Crystals of three elements, computed minimum direct gaps

The table below lists the minimum direct gaps of 14 crystals of three elements, calculated with RPBE in GPAW. The structures used here are those obtained from a relaxation with PBEsol. The column for mean atomic mass requires no calculation of the kind described above. It is determined by the formula.

| crystal | structure | minimum direct gap (eV) | mean atomic mass (u) |
|---|---|---|---|
| Bi2SeO2 | I4/mmm | 1.565 | 105.79 |
| MgZnO2 | P3m1 | 1.907 | 30.42 |
| MgTa2O6 | P-42_1m | 3.438 | 53.58 |
| YTaO4 | P-4m2 | 2.913 | 55.64 |
| Si5Ge2C3 | C2 | 0.613 | 32.17 |
| PbTiO3 | P4mm | 2.408 | 60.61 |
| Nb2GeO6 | R3 | 2.089 | 39.38 |
| HfSiO4 | Cmmm | 2.003 | 45.10 |
| WSnO5 | Pmm2 | 0.692 | 54.65 |
| TiSiC2 | R3m | 1.430 | 24.99 |
| Ga2In3P5 | Imm2 | 1.086 | 63.88 |
| Ga3InO6 | Cm | 2.092 | 42.00 |
| ZrTiSe4 | P2_1/m | 0.255 | 75.83 |
| Si4SnC5 | P3m1 | 2.218 | 29.11 |

Within this set, the minimum direct gap shows no evident dependence on the mean atomic mass. Averaged over the 9 crystals that contain oxygen, the minimum direct gap is 2.123 eV. For the others the average is 1.120 eV.